# A look at elastic constant C13 and elastic constant C12 in crystals that contain germanium

For 19 crystals that contain germanium, the elastic constant C13 and elastic constant C12 listed here come from calculations with PET-OMat-S, carried out in UPET 0.3.1. These calculations say nothing about whether each crystal can be made in practice, and a few of them have so far existed only on paper.

| crystal | structure | C13 (GPa) | C12 (GPa) |
|---|---|---|---|
| SiGe2Sn3C2 | P3m1 | 10.4 | 49.2 |
| Ti4SiGe | P-6m2 | 53.5 | 116.9 |
| Ge2SnPb | P-4m2 | 30.4 | 15.9 |
| Hg2GeSnAs4 | I-4 | 42.6 | 42.1 |
| GeSn2C | P-4m2 | 49.5 | 47.5 |
| WGe | WC type | 186.6 | 162.1 |
| MgGeAsP | R3m | 31.4 | 55.6 |
| Si7Ge2Pb | R3m | 36.4 | 37.4 |
| MgGeO3 | R-3 | 76.9 | 124.9 |
| Hf2SiGeSe2 | P-4m2 | 66.6 | 59.8 |
| CsSrAl7Ge | P4mm | 31.5 | 22.8 |
| CeFeCoGe2 | I-4m2 | 74.2 | 86.2 |
| Ge7Sn5 | P3 | 21.2 | 30.6 |
| VGeSnC | P3m1 | 82.8 | 47.3 |
| SiGe | P-6m2 | 27.0 | 43.7 |
| Si5Ge2C3 | I-4m2 | 115.2 | 82.5 |
| Hf2Si4Ge5C | P3m1 | 68.1 | 57.2 |
| NiPdGe | P6_3/mmc | 93.7 | 426.9 |
| Si7Ge3 | I-4m2 | 48.2 | 22.9 |

Of all the crystals listed, WGe has the highest elastic constant C13, namely 186.6 GPa, and SiGe2Sn3C2 the lowest, namely 10.4 GPa. There is a general trend linking the two properties. Crystals whose elastic constant C13 is higher mostly have an elastic constant C12 that is higher too. Not every crystal follows suit. Although Si7Ge3 exceeds SiGe2Sn3C2 in elastic constant C13, with 48.2 GPa against 10.4 GPa, its elastic constant C12 of 22.9 GPa is lower than that of SiGe2Sn3C2, which is 49.2 GPa. Also at odds with the trend are VGeSnC and Ti4SiGe. The elastic constant C13 of VGeSnC is higher (82.8 GPa against 53.5 GPa for Ti4SiGe), and yet Ti4SiGe shows an elastic constant C12 of 116.9 GPa while that of VGeSnC is 47.3 GPa, so it is VGeSnC whose elastic constant C12 is lower.